**Defect formation energy and gap between filled and empty levels of point defects in crystals that contain tellurium**

Here you will find 10 point defects in crystals that contain tellurium, each with its defect formation energy and gap between filled and empty levels as calculated in CP2K 2026.2 at the rev-vdW-DF2 level.

| crystal | crystal structure | defect | defect formation energy (eV) | gap between filled and empty levels (eV) |
|---|---|---|---|---|
| WMoTe4 | P-6m2 | W interstitial, cell of 25 atoms | 3.18 | 0.0 |
| WMoTe2Se2 | P-6m2 | H interstitial, cell of 25 atoms | 0.37 | 0.0 |
| Mo4Te6SeS | Pm | Te vacancy (site 4 of 6), cell of 23 atoms | 2.67 | 0.2 |
| Mo2Te3Se | P3m1 | Mo-on-Te antisite (site 3 of 3), cell of 24 atoms | 3.73 | 0.0 |
| WMo3Te6Se2 | Pmm2 | H interstitial, cell of 25 atoms | 0.54 | 0.0 |
| WTeSe | P-6m2 | W-on-Te antisite, −0.5% biaxial strain in the (0001) plane, cell of 24 atoms | 3.89 | 0.0 |
| SnSb2Te4 | R-3m | Sn vacancy, cell of 27 atoms | 0.94 | 0.0 |
| Ge2TeS | R3m | Te-on-Ge antisite (6-fold site), cell of 28 atoms | 1.66 | 0.0 |
| Ge2BiSb3Te8 | Pm | Sb-on-Ge antisite (site 1 of 2), cell of 28 atoms | 0.50 | 0.0 |
| ScGe2SbTe5 | P3m1 | Ge vacancy (site 2 of 2), cell of 35 atoms | 0.55 | 0.0 |

The W-on-Te antisite in WTeSe has the highest defect formation energy in the table, at 3.89 eV, and the H interstitial in WMoTe2Se2 the lowest, at 0.37 eV. Knowing the defect formation energy of a crystal in this table tells you little about its gap between filled and empty levels. On average, the defect formation energy comes to 0.66 eV for the 3 crystals that contain antimony and to 2.29 eV for the remaining ones.

The defects carry no charge, and the energies assume atoms are exchanged with the pure elements.